The table below lists the maximum zone-centre phonon frequency without LO shift, minimum optical phonon frequency and mean nearest-neighbour distance of 12 crystals that contain selenium. All values were calculated with vdW-DF-C09 in SIESTA.

| crystal | max. phonon at Γ, no LO shift (cm⁻¹) | min. optical phonon at Γ (cm⁻¹) | mean nearest-neighbour distance (Å) |
|---|---|---|---|
| TiSe (NiAs type) | 270.45 | 175.1 | 2.60 |
| GeSe2 (CdI2 type) | 276.40 | 136.0 | 2.61 |
| SnSe2 (CdI2 type) | 234.16 | 128.9 | 2.76 |
| AlPSe4 (I-4) | 408.72 | 64.1 | 2.30 |
| Cu2ZnSnSe4 (I-42m) | 224.82 | 51.3 | 2.45 |
| Sb2Te2Se (R-3m) | 183.00 | 49.4 | 3.02 |
| Sn3Se2S (P-3m1) | 204.54 | 45.6 | 2.96 |
| PtSnSeS3 (P3m1) | 327.55 | 32.4 | 2.53 |
| TlSe (I4/mcm) | 188.80 | 30.1 | 2.91 |
| CdSe (wurtzite) | 196.41 | 23.9 | 2.63 |
| InSe (I4/mcm) | 227.44 | -32.9 | 2.84 |
| Sn2Se3S (Fmm2) | 326.12 | -52.8 | 2.61 |

The mean nearest-neighbour distance spans from 2.30 Å for AlPSe4 to 3.02 Å for Sb2Te2Se. The mean nearest-neighbour distance and the maximum zone-centre phonon frequency without LO shift move mostly in opposite directions: a larger mean nearest-neighbour distance usually goes with a lower maximum zone-centre phonon frequency without LO shift.

The mean nearest-neighbour distance of GeSe2 is larger than that of Cu2ZnSnSe4, 2.61 Å compared with 2.45 Å, and still its maximum zone-centre phonon frequency without LO shift is higher: 276.40 cm⁻¹ for GeSe2, 224.82 cm⁻¹ for Cu2ZnSnSe4. A further exception is InSe: its mean nearest-neighbour distance of 2.84 Å is larger than that of CdSe (2.63 Å), yet its maximum zone-centre phonon frequency without LO shift of 227.44 cm⁻¹ is higher than that of CdSe, which is 196.41 cm⁻¹. With a mean nearest-neighbour distance of 2.63 Å for CdSe and 2.61 Å for Sn2Se3S, the two crystals are almost alike in this respect, yet their maximum zone-centre phonon frequency without LO shift differs markedly, 196.41 cm⁻¹ compared with 326.12 cm⁻¹.

By convention, the table gives imaginary phonon frequencies as negative values. A structure with an imaginary frequency is not stable in the form in which it was computed.